We calculated the density, mean nearest-neighbour distance and maximum zone-centre phonon frequency without LO shift of 9 crystals of space group P3m1 with PET-MAD-S 1.6 in UPET. The table reports the results. The mean atomic mass in the table comes from the chemical formula, not from the calculations.

| crystal | density (g/cm³) | mean atomic mass (u) | mean nearest-neighbour distance (Å) | max. phonon at Γ, no LO shift (cm⁻¹) |
|---|---|---|---|---|
| Ru2MoCN2 | 9.0 | 56.4 | 2.02 | 617.82 |
| SnPb2TeS2 | 7.0 | 120.8 | 3.01 | 216.54 |
| Al2Ga3BiN6 | 6.3 | 46.3 | 1.95 | 783.09 |
| MgZn5Pb2Te8 | 5.6 | 111.7 | 2.72 | 265.67 |
| Ge3Sn | 5.3 | 84.1 | 2.52 | 273.22 |
| Ag2ICl | 5.1 | 94.5 | 2.66 | 182.31 |
| AlIn2P2N | 4.5 | 55.4 | 2.31 | 540.57 |
| K3BiSbCl9 | 2.8 | 54.8 | 2.77 | 310.89 |
| Mg6TeSeS4 | 2.7 | 40.1 | 2.49 | 403.45 |

The maximum zone-centre phonon frequency without LO shift and the mean nearest-neighbour distance broadly run in opposite directions. The tendency does not hold for K3BiSbCl9 and Ag2ICl. Although the maximum zone-centre phonon frequency without LO shift is higher for K3BiSbCl9, at 310.89 cm⁻¹ compared with 182.31 cm⁻¹, its mean nearest-neighbour distance of 2.77 Å is larger than the 2.66 Å of Ag2ICl. The maximum zone-centre phonon frequency without LO shift ranges from 182.31 cm⁻¹ for Ag2ICl to 783.09 cm⁻¹ for Al2Ga3BiN6.